**Density and mean nearest-neighbour distance of crystals of four elements**

The density and mean nearest-neighbour distance given below for 7 crystals of four elements were obtained from PET-MAD-S 1.6 calculations performed with UPET. We note that the mean atomic mass follows from the composition and was not computed.

| crystal | density (g/cm³) | mean nearest-neighbour distance (Å) | mean atomic mass (u) |
|---|---|---|---|
| CuBSeS (P-4) | 5.0 | 2.0816 | 46.3 |
| SiGeSn2C4 (P-4m2) | 6.0 | 2.0195 | 48.3 |
| Cd2BiAsS6 (P312) | 4.6 | 2.5079 | 70.1 |
| LaAgSO (I-4m2) | 6.0 | 2.5781 | 73.7 |
| In3CuAs2Se2 (P-4m2) | 5.6 | 2.5532 | 89.5 |
| HfTaAlC (P-3m1) | 10.8 | 2.3722 | 99.6 |
| Ni2Pd7Sn2Sb (P-3m1) | 10.9 | 2.6810 | 101.8 |

Crystals with a larger mean nearest-neighbour distance generally also have a higher mean atomic mass, although the trend is not without exceptions. A comparison of LaAgSO and HfTaAlC runs against this tendency. LaAgSO has the larger mean nearest-neighbour distance of the two (2.5781 Å against 2.3722 Å), while its mean atomic mass (73.7 u) is lower than that of HfTaAlC (99.6 u). The values of mean nearest-neighbour distance span the interval between 2.0195 Å, for SiGeSn2C4, and 2.6810 Å, for Ni2Pd7Sn2Sb.